### Effective electron mass, band gap and effective hole mass calculated for crystals that contain zinc

We calculated the effective electron mass, band gap and effective hole mass of 9 crystals that contain zinc with vdW-DF in SIESTA 5.4.2. The table gives the values. Before these calculations, the structures were relaxed with PBE. The mean atomic mass was taken from the chemical formula and was not calculated.

| crystal | mean atomic mass (u) | electron mass (mₑ) | band gap (eV) | hole mass (mₑ) |
|---|---|---|---|---|
| Mg9ZnCd2O12 (C2/m) | 29 | 0.35 | 2.665 | 1.080 |
| Mg9Zn2CdO12 (C2/m) | 27 | 0.35 | 3.039 | 1.127 |
| Zn3Ge3P4Cl4 (Imm2) | 49 | 0.34 | 0.430 | 0.537 |
| MgZn2O3 (Imm2) | 34 | 0.25 | 1.819 | 0.728 |
| Y4MgZnSe8 (F-43m) | 77 | 0.25 | 0.859 | 0.447 |
| MgZn2CdS4 (P-42m) | 49 | 0.19 | 2.250 | 0.460 |
| MgZn2CdSe2S2 (Cmm2) | 61 | 0.15 | 1.686 | 0.391 |
| MgZn2CdSe2S2 (P-42m) | 61 | 0.15 | 1.724 | 0.408 |
| MgZn2CdSe4 (P-42m) | 73 | 0.12 | 1.486 | 0.309 |

Averaged over the 4 crystals that contain selenium, the effective electron mass was 0.17 mₑ. For the other crystals, the mean was 0.30 mₑ. Across the table, the effective hole mass was generally larger for crystals whose effective electron mass was larger. Zn3Ge3P4Cl4 did not follow this tendency. Its effective electron mass was larger than that of MgZn2O3 (0.34 mₑ against 0.25 mₑ), yet its effective hole mass was smaller, at 0.537 mₑ against 0.728 mₑ.